For 9 point defects in crystals that contain fluorine we have calculated the maximum atomic spin moment and maximum gap near the Fermi level with PBE, using FLEUR MaX-R8.1, and the results are collected in the following table. The geometries entering these calculations come from a prior relaxation with PBEsol.

| crystal | crystal structure | defect | max. spin moment of an atom (μB) | max. gap near the Fermi level (eV) |
|---|---|---|---|---|
| CsCdF3 | cubic perovskite | 16.7% O | 0.744 | 2.7 |
| PbF2 | R-3m | Se-doped, −3% biaxial strain in the (111) plane, cell of 24 atoms | 0.449 | 3.0 |
| CaPbF4 | P2_1/m | 12.5% O | 0.458 | 3.2 |
| BaBrF | P4/nmm | 25% Te | 0.467 | 3.2 |
| SrF2 | fluorite | In-doped, cell of 24 atoms | 0.408 | 3.7 |
| KF | rock salt | F vacancy, cell of 31 atoms | 0.021 | 5.1 |
| Mg3ZnF8 | C2/m | 16.7% Na | 0.218 | 6.1 |
| BaSr3F8 | R-3m | Na-doped, cell of 36 atoms | 0.105 | 6.9 |
| CaF2 | fluorite | Ca vacancy, cell of 47 atoms | 0.160 | 7.4 |

The maximum atomic spin moment ranges from 0.021 μB for the F vacancy in KF up to 0.744 μB for CsCdF3 with 16.7% O. On the whole, crystals with a larger maximum gap near the Fermi level tend to have a smaller maximum atomic spin moment, although the trend is not without exceptions. The Ca vacancy in CaF2 is one case that doesn't fit. Its maximum gap near the Fermi level of 7.4 eV is larger than the 5.1 eV of the F vacancy in KF. Its maximum atomic spin moment of 0.160 μB is larger than the 0.021 μB of the F vacancy in KF.